In the table, 8 crystals that contain vanadium are given with their elastic constant C12 and elastic constant C11, which were obtained from PBEsol calculations in the unnamed code.

```
crystal   structure  C12 (GPa)  C11 (GPa)
V3Ni2        I4/mmm     120.60      384.2
NbVC           P3m1     145.60      428.6
V3Cu          Pm-3n     122.20      349.7
Ti3VCN3        P4mm     210.62      548.0
VO2          rutile     243.18      328.5
Li2NbVO6       P4/m     107.60      259.9
VB2        P6_3/mmc     111.77      578.0
Ta2VC3        P-3m1     166.34      611.5
```

Of all crystals in the table, Li2NbVO6 has the lowest elastic constant C11 (259.9 GPa) and Ta2VC3 the highest (611.5 GPa). When the elastic constant C12 and the elastic constant C11 are compared across the table, no consistent relation is found. Averaged over the 3 crystals that contain carbon, the elastic constant C11 is 529.4 GPa. For the remaining crystals, the average is 380.1 GPa.